We calculated the mean nearest-neighbour distance and formation energy of 12 crystals that contain mercury. The method was PBEsol+D3(BJ). The calculations ran in SIESTA 5.4.2.

| crystal | mean nearest-neighbour distance (Å) | formation energy (eV/atom) |
|---|---|---|
| Zn3HgSe2S2 (Pmm2) | 2.383 | -0.549 |
| MgHgS2 (I-42d) | 2.456 | -0.933 |
| GaHgSbS (R3m) | 2.449 | -0.333 |
| Mg3BeHg3Se7 (R3m) | 2.509 | -0.616 |
| Cd2Hg6SeS7 (Cm) | 2.525 | -0.399 |
| Zn2HgTe2Se (P3m1) | 2.569 | -0.181 |
| Cd2HgSeS2 (Cm) | 2.508 | -0.531 |
| HgCdTe2 (P3m1) | 2.790 | -0.119 |
| Zn3Hg3Te5S (P3m1) | 2.622 | -0.126 |
| Hg3TeS2 (P3m1) | 2.564 | -0.186 |
| Cd2HgS3 (P3m1) | 2.511 | -0.570 |
| ZnHgF4 (Cmmm) | 2.058 | -1.942 |

No crystal in the table has a mean nearest-neighbour distance above that of HgCdTe2, which is 2.790 Å. No crystal has one below that of ZnHgF4, which is 2.058 Å. As a rule, a larger mean nearest-neighbour distance goes with a higher formation energy in this table. An exception is Cd2HgS3. Its mean nearest-neighbour distance of 2.511 Å is larger than the 2.449 Å of GaHgSbS. Its formation energy of -0.570 eV/atom is lower than the -0.333 eV/atom of GaHgSbS.